**The lattice parameter c and formation energy of crystals of space group Imm2 that contain palladium**

This table gives calculated lattice parameter c and formation energy for 6 crystals of space group Imm2 that contain palladium. The method is r2SCAN, and the program is the unnamed code.

```json
[
  {"crystal": "KYPdO3", "c (Å)": 12.355, "formation energy (eV/atom)": -2.0786},
  {"crystal": "Al5CoPd3", "c (Å)": 8.428, "formation energy (eV/atom)": -0.5950},
  {"crystal": "TaPd3Rh5", "c (Å)": 8.202, "formation energy (eV/atom)": -0.2343},
  {"crystal": "PdRh7Mo", "c (Å)": 8.123, "formation energy (eV/atom)": -0.1175},
  {"crystal": "Pd3Rh5W", "c (Å)": 8.161, "formation energy (eV/atom)": -0.0829},
  {"crystal": "Pd3Rh5Mo", "c (Å)": 8.163, "formation energy (eV/atom)": -0.0714}
]
```

In general, the formation energy is lower where the lattice parameter c is larger, though not in every case. The tendency does not hold for Pd3Rh5Mo and PdRh7Mo. The lattice parameter c of Pd3Rh5Mo is larger (8.163 Å against 8.123 Å), but its formation energy is higher (−0.0714 eV/atom against −0.1175 eV/atom). The lattice parameter c ranges from 8.123 Å for PdRh7Mo to 12.355 Å for KYPdO3.